### Data set of point defects in crystals that contain copper: defect formation energy and maximum shift of a host atom

The table below gives defect formation energy and maximum shift of a host atom for 14 point defects in crystals that contain copper, calculated with SevenNet-0 using SevenNet.

| crystal | crystal structure | defect | defect formation energy (eV) | max. shift of a host atom (Å) |
|---|---|---|---|---|
| Cu | fcc | Cu interstitial, cell of 28 atoms | 4.0 | 0.32 |
| CuRhO2 | R-3m | O vacancy, +3% biaxial strain in the (0001) plane, cell of 27 atoms | 2.7 | 0.42 |
| NiCu2 | Immm | Cu vacancy, cell of 26 atoms | 1.0 | 0.15 |
| Al2CoCu | P4/mmm | Cu-on-Al antisite, cell of 32 atoms | 0.7 | 0.07 |
| InCuSeS | Pmm2 | In vacancy, cell of 31 atoms | 2.2 | 0.28 |
| CuPd2Sn | P4/mmm | Sn-on-Pd antisite, cell of 32 atoms | 1.1 | 0.22 |
| SrCuO2 | Cmcm | O vacancy (6-fold site), cell of 31 atoms | 3.6 | 0.20 |
| Al4CuAu | I422 | Cu-on-Al antisite, cell of 24 atoms | 0.0 | 0.47 |
| CuBiSeO | P4/nmm | Bi vacancy, cell of 31 atoms | 0.7 | 0.19 |
| ScGaCu2O4 | P-3m1 | Ga-on-Sc antisite, cell of 32 atoms | 4.1 | 0.12 |
| CeCu2Si2 | I4/mmm | Ce vacancy, cell of 24 atoms | 3.7 | 0.05 |
| NaCuO2 | Cmcm | O vacancy, cell of 31 atoms | 1.9 | 0.18 |
| GaInCu2O4 | P-3m1 | O vacancy (next to 1 Cu and 3 Ga), cell of 31 atoms | 4.0 | 0.56 |
| Al8CoCuRu2 | P4/mmm | Ru vacancy (next to 8 Al and 2 Co), cell of 23 atoms | 1.8 | 0.07 |

Within this set, there is no clear link between maximum shift of a host atom and defect formation energy. The largest maximum shift of a host atom here is that of the O vacancy in GaInCu2O4, 0.56 Å, and the smallest is that of the Ce vacancy in CeCu2Si2, 0.05 Å. Each defect is neutral. Its energy is for atoms taken from or returned to the pure elements.